### Crystals of space group I4/mmm that contain selenium: volumes per atom

This table gives volumes per atom for 10 crystals of space group I4/mmm that contain selenium. They were computed in VASP at the PBEsol level. Unlike the other columns, the mean atomic mass follows directly from each formula.

| crystal | volume per atom (Å³) | mean atomic mass (u) |
|---|---|---|
| V2SeO2 | 12.13 | 42.57 |
| As2SeO2 | 13.94 | 52.16 |
| Zn4SnSe5 | 19.97 | 77.51 |
| Zn4PbSe5 | 20.63 | 86.36 |
| Cd4SnSe5 | 23.12 | 96.32 |
| Hg4SnSe5 | 23.46 | 131.59 |
| Cd5Te4Se | 26.22 | 115.14 |
| Te5Se3 | 27.59 | 109.36 |
| Sn3TeSe2 | 27.94 | 106.95 |
| Sr2HfSe4 | 28.61 | 95.66 |

- The volume per atom is largest for Sr2HfSe4 (28.61 Å³) and smallest for V2SeO2 (12.13 Å³).
- The mean atomic mass and the volume per atom tend to rise together: a higher mean atomic mass usually goes with a larger volume per atom.
- Hg4SnSe5 departs from this pattern relative to Sr2HfSe4. Its mean atomic mass is higher, 131.59 u against 95.66 u, while its volume per atom is smaller, 23.46 Å³ against 28.61 Å³.
- Splitting the table gives a mean volume per atom of 27.25 Å³ for the 3 crystals that contain tellurium and 20.27 Å³ for all others.
- The series Zn4SnSe5 19.97 Å³, Cd4SnSe5 23.12 Å³, Hg4SnSe5 23.46 Å³ shows the volume per atom rising at every step down the group.